The maximum atomic spin moment and volume per atom given here for 16 crystals of space group Pmma come from PBE calculations in VASP.

| crystal | max. spin moment of an atom (μB) | volume per atom (Å³) |
|---|---|---|
| NbCr2Ru3B3 | 0.23 | 11.1 |
| Zn3Ni2Rh7C3 | 0.55 | 12.1 |
| Zn5Co7C3 | 0.20 | 10.5 |
| MnCoCuGe2 | 2.44 | 13.5 |
| Ga5Fe7Si2B | 1.71 | 11.7 |
| Co2AuGe2 | 0.09 | 14.5 |
| KIn4Ni | 0.00 | 25.6 |
| Ni7Hg5B3 | 0.00 | 13.3 |
| Ca2Co3Ge2 | 1.38 | 18.4 |
| MnGaNi3Si | 2.75 | 11.8 |
| LaZnCrAl3 | 2.20 | 19.2 |
| NbFeC | 1.19 | 10.8 |
| NbNiC | 0.00 | 10.9 |
| CaMg4Fe | 2.34 | 23.5 |
| LaCrSn4 | 2.67 | 25.4 |
| Ca2Ni3Ge2 | 0.00 | 18.1 |

The maximum atomic spin moment and the volume per atom show no clear relation in this table. Such calculations leave open whether all of these crystals can be made, and some have never existed beyond paper.